# Computed ionisation energy and band gap across films that contain zinc

Calculations with HSE06@PBE in GPAW 26.7.0 provided the ionisation energy and band gap of 16 films that contain zinc, which are summarized in the table below. These calculations start from structures that had previously been relaxed with r2SCAN.

```
crystal	crystal structure	film	ionisation energy (eV)	band gap (eV)
CdZnS2(11-20)	R3m	7.9 Å	6.78	2.988
Zn2CdS3(110)	Cmc2_1	5.8 Å	6.81	3.394
ZnCdSeS(010)	Pmc2_1	14.1 Å	6.28	2.266
Zn2TeSe(11-20)	P3m1	6.3 Å	6.18	2.943
Zn5HgTe6(010)	Cm	19.5 Å	5.49	1.877
SrZn2N2(11-20)	P-3m1	7.1 Å	4.24	1.399
ZnS(10-10)	wurtzite	6.6 Å	6.80	3.548
ZnCd2SeS2(100)	I-4m2	6.1 Å	6.23	2.413
ZnBeCdSe3(11-20)	P3m1	4.0 Å	6.64	3.438
MgZn2Se3(010)	Imm2	6.1 Å	6.78	3.173
ZnTe(110)	zinc blende	12.8 Å	5.64	2.460
Zn3Te2Se(11-20)	P3m1	4.3 Å	6.08	3.263
MgZn4S5(100)	Imm2	5.7 Å	6.85	3.735
Zn2HgTe3(11-20)	P3m1	6.6 Å	5.61	2.070
ZnSe(10-10)	P6_3mc	6.9 Å	6.32	2.603
MgZn2O3(010)	Imm2	9.7 Å	7.60	3.511
```

When the crystals are compared pairwise, the one with the higher ionisation energy mostly has the larger band gap too. Against this trend, ZnSe(10-10) has a higher ionisation energy than Zn3Te2Se(11-20) (6.32 eV versus 6.08 eV), and still the band gap of ZnSe(10-10) is smaller: 2.603 eV against 3.263 eV. A further exception appears for ZnCdSeS(010) and Zn2TeSe(11-20). Here ZnCdSeS(010) has a higher ionisation energy, 6.28 eV compared with 6.18 eV, but a band gap that is smaller, 2.266 eV compared with 2.943 eV. If the table is split into the 3 crystals that contain magnesium and the remainder, the mean band gap is 3.473 eV in the first group and 2.666 eV in the second. Among these crystals, MgZn4S5(100) has the largest band gap (3.735 eV), while SrZn2N2(11-20) has the smallest (1.399 eV).